Calculated with MEAM in LAMMPS 22 Jul 2025, the volume per atom and density of 17 crystals that contain cobalt are collected in the table below. Unlike the other columns, the mean atomic mass is taken from the formula rather than calculated.

```
crystal     structure  volume per atom (Å³)  density (g/cm³)  mean atomic mass (u)
Co4Pd3           C2/m                12.781           10.301                  79.3
Co5Pd3           Amm2                12.585           10.125                  76.7
Co3Cu4           R-3m                11.625            8.795                  61.6
MnFe3CoNi3       Amm2                11.604            8.183                  57.2
Fe3Co            Cmmm                11.565            8.129                  56.6
MnFeCoNi         P2/m                11.493            8.250                  57.1
Fe2CoNi         I-4m2                11.480            8.293                  57.3
Fe2CoNi2         P4/m                11.376            8.408                  57.6
Mn3Co2Ni7        Pmmm                11.275            8.512                  57.8
FeCo2Ni          Pmm2                11.251            8.575                  58.1
Fe3Co2Ni7        P2/m                11.249            8.565                  58.0
MnCo2Ni          Pmma                11.216            8.569                  57.9
Co6Cu            R-3m                11.202            8.834                  59.6
FeCo3Ni           R3m                11.193            8.644                  58.3
MnCo2Ni5         Cmmm                11.126            8.699                  58.3
CoNi3        P6_3/mmc                11.011            8.860                  58.8
CoNi             Pmmn                11.011            8.870                  58.8
```

In this set, knowing the volume per atom of a crystal says little about its density. Mean atomic mass divided by volume per atom gives the density. The conversion factor from u/Å³ to g/cm³ is 1.6605. For the 12 entries that contain nickel, the mean volume per atom comes to 11.274 Å³. For the rest it is 11.952 Å³.